The volume per atom, formation energy and density of 8 crystals that contain nitrogen, calculated at the LDA level with VASP, are listed in the table.

| crystal | structure | volume per atom (Å³) | formation energy (eV/atom) | density (g/cm³) |
|---|---|---|---|---|
| Al3Ga5Sb3As2N3 | P3m1 | 19.424 | −0.119 | 5.272 |
| W2N | I4_1/amd | 11.796 | −0.378 | 17.911 |
| WMo3N2 | C2/m | 11.747 | −0.541 | 11.773 |
| ZrHfN2 | P-3m1 | 11.367 | −2.162 | 10.873 |
| ZrNb2CN2 | P3m1 | 11.121 | −1.281 | 7.890 |
| Sc3AlInN5 | R3m | 10.652 | −1.645 | 5.405 |
| TaW2N3 | P-6m2 | 10.144 | −0.847 | 16.114 |
| Ti5CN4 | R-3m | 9.225 | −1.949 | 5.533 |

With −0.119 eV/atom, the formation energy of Al3Ga5Sb3As2N3 is the highest in the set. The lowest formation energy, −2.162 eV/atom, is calculated for ZrHfN2. In most cases, the volume per atom is larger where the formation energy is higher. This tendency is not followed by TaW2N3 and ZrHfN2. Although the formation energy of TaW2N3 is higher (−0.847 eV/atom against −2.162 eV/atom), its volume per atom of 10.144 Å³ is smaller than the 11.367 Å³ of ZrHfN2. The 3 crystals that contain tungsten show a mean formation energy of −0.589 eV/atom, compared with −1.431 eV/atom for the remaining ones.

With LDA, volumes are generally underestimated slightly, and densities are correspondingly overestimated.